Below are the lattice parameter c and maximum atomic spin moment of 6 crystals of space group R-3, each calculated with HSE06 using the unnamed plane-wave code.

| crystal | c (Å) | max. spin moment of an atom (μB) |
|---|---|---|
| La2MnZnO6 | 13.2346 | 2.727 |
| CaLa2MnO6 | 13.4723 | 2.750 |
| CoPtF6 | 13.6313 | 2.741 |
| Ba2SrRuO6 | 14.4197 | 1.209 |
| CoPtCl6 | 16.2211 | 2.719 |
| CoPtBr6 | 17.1936 | 2.693 |

The maximum atomic spin moment and the lattice parameter c tend to move in opposite directions in this table. CaLa2MnO6 and La2MnZnO6 do not fit the tendency. With 2.750 μB against 2.727 μB, CaLa2MnO6 has the larger maximum atomic spin moment, while its lattice parameter c of 13.4723 Å is larger than the 13.2346 Å of La2MnZnO6.